The table lists 11 sheets that contain tungsten with their effective electron mass and mean nearest-neighbour distance, calculated with r2SCAN in GPAW.

```
crystal,electron mass (mₑ),mean nearest-neighbour distance (Å)
WS2,0.29,2.409
W3SeS5,0.31,2.422
W2SeS3,0.31,2.427
WSe2,0.32,2.534
WTeSe,0.35,2.604
W2TeSe3,0.36,2.563
W3MoSe6S2,0.38,2.470
W2TeS3,0.39,2.457
WMoSe2S2,0.40,2.444
WMoTeSe3,0.45,2.562
Cu2WS4,1.32,2.256
```

Mean nearest-neighbour distance: maximum for WTeSe (2.604 Å), minimum for Cu2WS4 (2.256 Å). No tendency linking the effective electron mass to the mean nearest-neighbour distance can be made out from these values.